The band gaps given here for 10 crystals of three elements were obtained by calculation, using PW91 as implemented in GPAW. The geometries were not relaxed with the method used for the values here, but with LDA. The mean atomic mass in the table is not a result of the calculations. It follows directly from the chemical formula.

| crystal | mean atomic mass (u) | band gap (eV) |
|---|---|---|
| Zn6TeSe5 (R3) | 76.23 | 1.341 |
| ZrHfO4 (P-4m2) | 55.62 | 4.294 |
| ZrTi3O8 (Pm) | 30.23 | 3.067 |
| LaAlO3 (P3m1) | 42.78 | 2.622 |
| Cd4Te3Se (P-43m) | 113.93 | 0.655 |
| SiSe2O6 (P2_1/c) | 31.34 | 4.260 |
| Li8TiO6 (P6_3cm) | 13.29 | 4.261 |
| CdPbS2 (P3m1) | 95.93 | 1.067 |
| YMo6S8 (R-3) | 61.41 | 0.000 |
| Si4GeSn5 (Imm2) | 77.85 | 0.428 |

The band gap ranges from 0.000 eV for YMo6S8 to 4.294 eV for ZrHfO4. Crystals with a larger band gap mostly have a lower mean atomic mass, though not in every case. Compare ZrHfO4 with ZrTi3O8. Although ZrHfO4 has the larger band gap (4.294 eV, against 3.067 eV for ZrTi3O8), its mean atomic mass of 55.62 u is higher than the 30.23 u of ZrTi3O8. If the table is split into the 5 crystals that contain oxygen and the rest, the mean band gap is 3.701 eV for the first group and 0.698 eV for the second. ZrHfO4 and Li8TiO6 have nearly the same band gap (4.294 eV and 4.261 eV), but clearly different values of the mean atomic mass: 55.62 u and 13.29 u.